Volume per atom and density of crystals that contain tellurium

For 8 crystals that contain tellurium, we calculated the volume per atom and density with revPBE+D3(BJ) in CP2K, and the results are collected in the table below.

| crystal | structure | volume per atom (Å³) | density (g/cm³) |
|---|---|---|---|
| HgZnTe2 | P-4m2 | 31.217 | 6.931 |
| SrTe | rock salt | 35.623 | 5.016 |
| HgTe | zinc blende | 35.009 | 7.783 |
| HgCdTe2 | P-4m2 | 34.623 | 6.813 |
| BiSb3Te3Se2S | Cm | 28.344 | 6.720 |
| Cd2TeSe | R3m | 31.195 | 5.741 |
| SrCaTe2 | P4/mmm | 33.184 | 4.790 |
| BiSbTe3 | R3m | 31.899 | 7.429 |

- The volume per atom ranges from 28.344 Å³ for BiSb3Te3Se2S to 35.623 Å³ for SrTe.
- For these crystals, knowing the density gives little indication of the volume per atom.
- In terms of atomic quantities, the density equals the mean atomic mass over the volume per atom, and the product of this ratio, in u/Å³, with 1.6605 gives g/cm³.